Listed below are 7 point defects in crystals that contain tin with their maximum gap near the Fermi level and maximum atomic spin moment. All values were calculated with r2SCAN, using VASP. Geometries come from an earlier relaxation with PBEsol.

| crystal | crystal structure | defect | max. gap near the Fermi level (eV) | max. spin moment of an atom (μB) |
|---|---|---|---|---|
| GeSn3O8 | Pmmm | Sn vacancy (site 1 of 3), cell of 23 atoms | 1.026 | 0.469 |
| Si2SnC3 | I-4m2 | C interstitial, cell of 31 atoms | 0.282 | 0.310 |
| Mg2GeSnN4 | Pc | 12.5% Cu | 1.064 | 0.548 |
| Si4SnC5 | Cm | C vacancy (site 1 of 5), cell of 29 atoms | 0.745 | 0.175 |
| GeSnO4 | Pmn2_1 | Ge vacancy, cell of 23 atoms | 1.056 | 0.656 |
| SnSiO4 | P2_1 | P-doped, cell of 24 atoms | 1.858 | 0.398 |
| HfSiGeSnO8 | Imm2 | Bi-doped, cell of 48 atoms | 1.339 | 0.151 |

The smallest maximum gap near the Fermi level is that of the C interstitial in Si2SnC3, 0.282 eV. The largest is that of P-doped SnSiO4, 1.858 eV. Knowing the maximum atomic spin moment of a crystal in this table says little about its maximum gap near the Fermi level. Among the crystals, the 4 that contain oxygen average 1.320 eV in maximum gap near the Fermi level. The others average 0.697 eV.